## Calculated density of states near the Fermi level and change in volume per atom of arsenic-doped crystals

Below are 11 arsenic-doped crystals with their density of states near the Fermi level and change in volume per atom. I computed every value in GPAW at the PBE level.

| crystal | crystal structure | defect | DOS within 0.4 eV of the Fermi level (states/eV per atom) | change in volume (%) |
|---|---|---|---|---|
| Si2GeSnC2 | I-4m2 | As-doped, cell of 30 atoms | 0.13 | −1.7 |
| GeSn | P4/nmm | As-doped, cell of 32 atoms | 0.54 | −1.6 |
| MnS | rock salt | As-doped, cell of 32 atoms | 0.54 | −0.8 |
| Si3Ge | R-3 | As-doped, cell of 32 atoms | 0.19 | 0.0 |
| Ta2NbGe6 | C222 | As-doped, cell of 36 atoms | 0.35 | 0.1 |
| Ta6AlSiC4 | P-6m2 | As-doped, cell of 48 atoms | 0.35 | 0.2 |
| Ge3Sn | P3m1 | As-doped, cell of 36 atoms | 0.16 | 0.3 |
| CoSi2 | fluorite | As-doped, cell of 24 atoms | 0.34 | 1.0 |
| Ir2P | antifluorite | As-doped, cell of 24 atoms | 0.36 | 1.3 |
| Si3Ge3C2 | R3m | As-doped, cell of 32 atoms | 0.13 | 2.3 |
| Si2GeC | P3m1 | As-doped, cell of 36 atoms | 0.23 | 5.5 |

Across this table, the density of states near the Fermi level shows no clear dependence on the change in volume per atom. I split the table into the 6 crystals that contain silicon and the others. The mean density of states near the Fermi level is 0.23 states/eV per atom for the first group and 0.39 states/eV per atom for the second.